We calculated the work function and density of states near the Fermi level of 7 films with (111) faces with RPBE, using SIESTA, and collected the results in this table. For the structures, we relied on a prior relaxation with PBEsol.

| crystal | crystal structure | film | work function (eV) | DOS within 0.2 eV of the Fermi level (states/eV per atom) |
|---|---|---|---|---|
| GaNi6Ge(111) | – | 8 Å, Ge at the surface | 4.3 | 1.0 |
| TiZn3(111) | Cu3Au type | 17.8 Å | 3.0 | 0.8 |
| Ni3Si(111) | Cu3Au type | 8.0 Å | 4.7 | 1.0 |
| Ru3Sb(111) | Cu3Au type | 9.0 Å | 4.1 | 1.6 |
| CoSi2(111) | fluorite | 9.2 Å | 5.0 | 0.7 |
| GaNi6Si(111) | – | 8 Å, Si at the surface | 4.4 | 1.0 |
| NiSi2(111) | fluorite | 9.3 Å | 4.3 | 0.3 |

There is no clear connection between the work function and the density of states near the Fermi level for these crystals. The largest work function in the table belongs to CoSi2(111), at 5.0 eV, and the smallest work function belongs to TiZn3(111), at 3.0 eV.